Poisson's ratio, shear modulus and density for a set of crystals of three elements

For 6 crystals of three elements, the table gives the Poisson's ratio, shear modulus and density as calculated with rev-vdW-DF2 in VASP 6.6.1.

```
crystal	Poisson's ratio	shear modulus (GPa)	density (g/cm³)
LaTeCl (P6_3mc)	0.3267	16.81	5.0
ZrMo2O8 (P-3m1)	0.3760	8.33	3.8
TaWTe4 (P-6m2)	0.2131	27.65	9.2
Pb4Te3Se (Pm-3m)	0.2534	25.56	8.0
MgPb2S3 (P-3m1)	0.2825	32.39	6.3
PbTiO3 (P4mm)	0.2522	47.83	7.9
```

A higher Poisson's ratio generally goes with a lower density. An exception: Pb4Te3Se, with a higher Poisson's ratio than PbTiO3 (0.2534 against 0.2522), has a density of 8.0 g/cm³, which is higher than the 7.9 g/cm³ of PbTiO3.